The following table gathers the minimum optical phonon frequency and longitudinal speed of sound of 14 crystals of space group P-3m1. All values come from calculations with PET-OMat-S, carried out in UPET.

```
crystal      min. optical phonon at Γ (cm⁻¹)  longitudinal speed of sound (km/s)
CoAgSn2                                95.23                                3.69
TiMoN2                                191.79                                8.68
MnCrP2                                211.83                                6.90
Zr2HfCN2                              101.20                                6.89
Al6Co3AgIr2                            71.03                                5.26
CoPd2Si6                               51.93                                5.87
Nb2N3                                 157.69                                8.56
Fe2Co3Pt                              122.69                                4.97
AuPd5Sn6                               40.07                                3.60
Fe2Co3Ge                               85.86                                5.55
NbMnP2                                188.22                                6.63
MnFeSe2                               130.14                                4.90
Mg2CdBi2                               47.85                                2.63
Fe5NiTe6                               41.12                                3.14
```

Of the crystals in the table, MnCrP2 has the highest minimum optical phonon frequency, 211.83 cm⁻¹, and AuPd5Sn6 the lowest, 40.07 cm⁻¹. In most cases, a crystal with a higher minimum optical phonon frequency also has a higher longitudinal speed of sound, though this should be read as a tendency rather than a strict rule. MnFeSe2 is one case that doesn't fit. Its minimum optical phonon frequency of 130.14 cm⁻¹ is higher than the 51.93 cm⁻¹ of CoPd2Si6. Its longitudinal speed of sound of 4.90 km/s is lower than the 5.87 km/s of CoPd2Si6. We see the same kind of departure in CoAgSn2 and Al6Co3AgIr2. Of the two, CoAgSn2 has the higher minimum optical phonon frequency, with 95.23 cm⁻¹ against 71.03 cm⁻¹ for Al6Co3AgIr2, and yet the longitudinal speed of sound of CoAgSn2, 3.69 km/s, is lower than that of Al6Co3AgIr2, 5.26 km/s. Among the crystals, 3 contain manganese. Their minimum optical phonon frequency averages 176.73 cm⁻¹, and that of the others averages 91.50 cm⁻¹.